**Table of band gaps: crystals that contain oxygen**

The table lists the band gaps of 11 crystals that contain oxygen, calculated with WC in GPAW 26.7.0. The crystal structures were relaxed beforehand with PBE. Unlike the other columns, the mean atomic mass is fixed by the formula.

```
crystal    structure  mean atomic mass (u)  band gap (eV)
MgHfCu2O4      P-6m2                  49.2           0.00
Sr2ZrNbO6     P4/mmm                  45.5           0.00
FeHO2           Pnma                  22.2           0.40
WO3           P6/mmm                  58.0           0.56
Ba2TiPbO6       P4mm                  62.6           0.88
Ba2Hf2SO5       Pmmm                  74.4           2.13
AlInO3            Cc                  38.0           2.16
LaGa2BiO6     P4/mmm                  58.3           2.45
ZrHf3O8        I-42d                  62.9           4.13
GaPO4         P3_121                  27.4           4.38
SiO2          P3_221                  20.0           5.69
```

Here band gap and mean atomic mass vary without a clear connection.